**Work function and density of states near the Fermi level of films with (001) faces from calculation**

Below are 17 films with (001) faces. Their work function and density of states near the Fermi level come from PBE calculations carried out in GPAW 26.7.0.

```
crystal          crystal structure                     film  work function (eV)  DOS within 0.2 eV of the Fermi level (states/eV per atom)
CaAg(001)                     Cmcm                    9.4 Å                3.15                                                      0.581
HfTi2N3(001)                  Immm                   18.5 Å                3.25                                                      0.427
Hf2Ta4V3C9(001)                  –  14 Å, Hf at the surface                3.35                                                      0.470
Ta2W7(001)                       –  14 Å, Ta at the surface                4.09                                                      0.910
In2Ni3Bi2(001)                C2/m                    5.2 Å                4.10                                                      0.594
NbMoC2(001)                      –   9 Å, Mo at the surface                4.12                                                      0.688
Ga2Co(001)                  P4/mmm                   17.1 Å                4.14                                                      0.557
NiCu3Ag(001)                     –  11 Å, Ag at the surface                4.19                                                      0.489
HfTa2C3(001)                  Immm                   19.2 Å                4.24                                                      0.279
ScSb(001)                rock salt                   17.7 Å                4.33                                                      0.157
AlNi(001)                    P2_13                    4.6 Å                4.50                                                      0.577
CuAuSn(001)                 I4/mmm                   19.4 Å                4.52                                                      0.447
TiAl3Ni(001)                     –  10 Å, Ni at the surface                4.60                                                      0.823
Mn3BP2(001)                      –    9 Å, B at the surface                4.62                                                      0.771
CoPdSi2(001)                  P2_1                    9.3 Å                4.72                                                      0.594
PdSbS(001)                   P2_13                    9.4 Å                4.77                                                      0.442
Ni4PtSi5(001)                    –  11 Å, Pt at the surface                4.82                                                      0.403
```

The work function and the density of states near the Fermi level vary here without a clear connection. With work functions of 4.09 eV and 4.10 eV, Ta2W7(001) and In2Ni3Bi2(001) are almost equal in this respect. Their densities of states near the Fermi level, 0.910 states/eV per atom and 0.594 states/eV per atom, are not.

Of all entries, Ta2W7(001) has the highest density of states near the Fermi level (0.910 states/eV per atom) and ScSb(001) has the lowest (0.157 states/eV per atom). Of the crystals listed, 3 contain hafnium. Their mean density of states near the Fermi level is 0.392 states/eV per atom, compared with 0.574 states/eV per atom for the others.